### Results for crystals that contain nickel: formation energy and net spin moment per atom outside the frozen 4f shells

For 12 crystals that contain nickel, the formation energy and net spin moment per atom outside the frozen 4f shells were calculated with PBE+U using VASP, and the results are given below. The column for mean atomic mass was derived from the chemical formula, not calculated.

| crystal | mean atomic mass (u) | formation energy (eV/atom) | net moment per atom, without frozen 4f (μB) |
|---|---|---|---|
| Sr2NdNi3O8 (P4/mmm) | 45 | -2.096 | 0.21 |
| EuTmNiAs2 (P6_3mc) | 106 | -1.077 | 1.40 |
| SrNdNiO4 (Cmcm) | 51 | -2.629 | 0.14 |
| Gd2DyNi7C2 (P6_3/mmc) | 76 | -0.234 | 1.21 |
| GdTmNiP2 (P6_3mc) | 89 | -1.355 | 1.43 |
| PrGdNi7P4 (Pmn2_1) | 64 | -0.848 | 0.55 |
| Gd2ErGa8Ni3 (Immm) | 87 | -0.554 | 1.03 |
| Ba2ErNi3O8 (P4/mmm) | 53 | -2.123 | 0.21 |
| Tb2NiO4 (Cmce) | 63 | -3.078 | 0.00 |
| SrSm3Ni2O8 (Amm2) | 56 | -2.842 | 0.21 |
| Pr2NiO4 (P4_2/ncm) | 58 | -2.984 | 0.00 |
| Sm2NiPtO6 (P2_1/c) | 65 | -2.538 | 0.20 |

As a tendency, the formation energy was higher for crystals with a larger net spin moment per atom outside the frozen 4f shells. One exception was GdTmNiP2: its net spin moment per atom outside the frozen 4f shells was larger than that of Gd2ErGa8Ni3 (1.43 μB against 1.03 μB), yet its formation energy was lower (-1.355 eV/atom against -0.554 eV/atom). Of the entries, 7 contain oxygen. Their mean net spin moment per atom outside the frozen 4f shells was 0.14 μB, compared with 1.12 μB for the others.